Computed values of minimum direct gap and ionisation energy: films that contain zinc

Values of minimum direct gap and ionisation energy are given for 11 films that contain zinc. All were calculated with PBE in GPAW with local orbitals.

<table>
<tr><th>crystal</th><th>crystal structure</th><th>film</th><th>minimum direct gap (eV)</th><th>ionisation energy (eV)</th></tr>
<tr><td>Na2ZnGeO4(010)</td><td>C2/m</td><td>7.6 Å</td><td>1.37</td><td>4.3</td></tr>
<tr><td>MgZnF4(100)</td><td>Cmmm</td><td>10.1 Å</td><td>4.12</td><td>8.8</td></tr>
<tr><td>ZnSnO3(100)</td><td>C2/m</td><td>10.4 Å</td><td>1.60</td><td>6.8</td></tr>
<tr><td>ZnSnSb2(110)</td><td>I-42d</td><td>9.0 Å</td><td>0.60</td><td>4.4</td></tr>
<tr><td>ZnGeAsP(11-20)</td><td>R3m</td><td>8.0 Å</td><td>0.49</td><td>4.9</td></tr>
<tr><td>MgZnO2(10-10)</td><td>R-3m</td><td>4.4 Å</td><td>0.86</td><td>4.2</td></tr>
<tr><td>ZnCdTe2(11-20)</td><td>P3m1</td><td>9.0 Å</td><td>1.79</td><td>5.4</td></tr>
<tr><td>ZnSnBi2(11-20)</td><td>R3m</td><td>4.7 Å</td><td>0.59</td><td>4.3</td></tr>
<tr><td>Zn4Te2SeS(010)</td><td>Cm</td><td>6.3 Å</td><td>1.97</td><td>5.5</td></tr>
<tr><td>ZnTe(110)</td><td>zinc blende</td><td>17.5 Å</td><td>1.47</td><td>5.2</td></tr>
<tr><td>CaZn2Sb2(10-11)</td><td>P-3m1</td><td>6.9 Å</td><td>0.86</td><td>4.3</td></tr>
</table>

Crystals with a larger minimum direct gap tend to have a higher ionisation energy. Against the trend, MgZnO2(10-10), although its minimum direct gap (0.86 eV) is larger than that of ZnGeAsP(11-20) (0.49 eV), has an ionisation energy of 4.2 eV, which is lower than the 4.9 eV of ZnGeAsP(11-20). The comparison of Na2ZnGeO4(010) with ZnSnSb2(110) is also not in line with the tendency: Na2ZnGeO4(010) has the larger minimum direct gap of the two (1.37 eV for Na2ZnGeO4(010), 0.60 eV for ZnSnSb2(110)), and nevertheless its ionisation energy is lower (4.3 eV for Na2ZnGeO4(010), 4.4 eV for ZnSnSb2(110)). Across the table, the minimum direct gap ranges from 0.49 eV for ZnGeAsP(11-20) to 4.12 eV for MgZnF4(100).